Overview of the calculated lattice parameter a, formation energy and density of crystals of space group P3m1 that contain sulfur

For 13 crystals of space group P3m1 that contain sulfur, the lattice parameter a, formation energy and density were calculated with r2SCAN+D3(BJ). The calculations were performed with GPAW 26.7.0, and the results are collected in the table. The mean atomic mass depends only on the chemical formula and is therefore not a result of the calculations.

| crystal | a (Å) | formation energy (eV/atom) | mean atomic mass (u) | density (g/cm³) |
|---|---|---|---|---|
| GeSeS | 3.499 | -0.26 | 61.22 | 4.799 |
| NbRe3Se3S5 | 3.323 | -0.55 | 87.40 | 7.558 |
| Ge2Sn2TeSe4S3 | 3.670 | -0.28 | 76.86 | 5.367 |
| PtSnSe3S | 3.726 | -0.47 | 97.13 | 7.014 |
| W3MoSeS7 | 3.183 | -0.98 | 79.24 | 7.225 |
| Mo2TeSe2S | 3.321 | -0.69 | 84.92 | 6.768 |
| NbW3SeS7 | 3.224 | -1.02 | 78.98 | 7.083 |
| Pt5Te3Se6S | 3.809 | -0.41 | 124.27 | 9.553 |
| TiPtSe3S | 3.603 | -0.92 | 85.32 | 6.688 |
| GaAuS2 | 3.944 | -0.17 | 82.70 | 6.189 |
| WSnSe2S2 | 3.428 | -0.39 | 87.44 | 6.795 |
| SnSeS | 3.740 | -0.51 | 76.58 | 5.191 |
| Ga4Hg4Se7S | 3.729 | -0.24 | 104.13 | 6.944 |

Of the crystals listed, GaAuS2 has the largest lattice parameter a (3.944 Å) and W3MoSeS7 the smallest lattice parameter a (3.183 Å). The formation energies and lattice parameters a in the table are broadly correlated: crystals with a higher formation energy mostly show a larger lattice parameter a.

Counter to this tendency, the lattice parameter a of GeSeS (3.499 Å) is smaller than that of SnSeS (3.740 Å), even though the formation energy of GeSeS is higher (-0.26 eV/atom vs -0.51 eV/atom). The 3 crystals that contain tungsten have a mean lattice parameter a of 3.278 Å, whereas the mean for the remaining crystals is 3.636 Å.